## Table of density of states near the Fermi level and work function for films that contain hafnium

This section reports calculated values of the density of states near the Fermi level and work function for 7 films that contain hafnium. All calculations were carried out in the unnamed code at the HSE06 level. All calculations used structures that had previously been relaxed with r2SCAN.

| crystal | crystal structure | film | DOS within 0.2 eV of the Fermi level (states/eV per atom) | work function (eV) |
|---|---|---|---|---|
| HfCu2P2(0001) | P-3m1 | 18.2 Å | 0.088 | 4.39 |
| HfN(10-10) | NiAs type | 13.5 Å | 0.258 | 3.89 |
| Hf2TiN3(100) | P2_1/m | 5.4 Å | 0.190 | 3.85 |
| Hf2Ti2C3N(11-20) | R-3m | 7.9 Å | 0.211 | 3.63 |
| Hf2NbVN4(010) | Cm | 7.8 Å | 0.237 | 3.50 |
| Hf2Ta3(001) | C2/m | 11.6 Å | 0.807 | 3.34 |
| HfTiNbN3(11-20) | P3m1 | 9.3 Å | 0.314 | 2.87 |

The work function and the density of states near the Fermi level show a broad tendency to run in opposite directions. Crystals with a larger work function mostly have a lower density of states near the Fermi level. A counterexample is provided by HfN(10-10) and Hf2Ti2C3N(11-20). The former has the larger work function, 3.89 eV as opposed to 3.63 eV, but the higher density of states near the Fermi level, 0.258 states/eV per atom as opposed to 0.211 states/eV per atom. Among the entries, HfCu2P2(0001) has the largest work function, at 4.39 eV, and HfTiNbN3(11-20) has the smallest work function, at 2.87 eV.